# Crystals that contain gold and their calculated mean nearest-neighbour distance, density of states near the Fermi level and maximum zone-centre phonon frequency without LO shift

The following table reports calculated mean nearest-neighbour distance, density of states near the Fermi level and maximum zone-centre phonon frequency without LO shift for 13 crystals that contain gold. The calculations were made with PBEsol, and the unnamed code was used throughout.

```
crystal           mean nearest-neighbour distance (Å)  DOS within 0.2 eV of the Fermi level (states/eV per atom)  max. phonon at Γ, no LO shift (cm⁻¹)
La2CuAu (P4/mmm)                                 3.14                                                       0.97                                 108.2
In3Au (Pmm2)                                     3.13                                                       0.43                                 130.7
Th2Au (I4/mcm)                                   3.08                                                       1.23                                 127.8
Ag2AuSb (P3m1)                                   2.88                                                       0.33                                 164.1
AgAu4 (R-3m)                                     2.87                                                       0.27                                 166.6
Au3Pd (I4/mmm)                                   2.84                                                       0.33                                 175.9
AuPt (R-3m)                                      2.81                                                       0.58                                 175.4
InAu2PdSb (P3m1)                                 2.75                                                       0.42                                 152.3
LaAuSi (P6_3mc)                                  2.74                                                       0.52                                 288.0
Al3Au5 (Cmmm)                                    2.70                                                       0.23                                 293.6
AlCuAu2 (I-4m2)                                  2.69                                                       0.24                                 227.2
V5Au (Cmmm)                                      2.48                                                       0.95                                 292.5
InAu2BS4 (I-4)                                   2.14                                                       0.05                                 589.4
```

- The values of mean nearest-neighbour distance lie between 2.14 Å, found for InAu2BS4, and 3.14 Å, found for La2CuAu.
- In general, a higher maximum zone-centre phonon frequency without LO shift is accompanied by a smaller mean nearest-neighbour distance, though the relation is not strict.
- An exception is found in AgAu4 and InAu2PdSb. The maximum zone-centre phonon frequency without LO shift of AgAu4 is higher (166.6 cm⁻¹ against 152.3 cm⁻¹), but its mean nearest-neighbour distance, at 2.87 Å, is larger than that of InAu2PdSb, at 2.75 Å.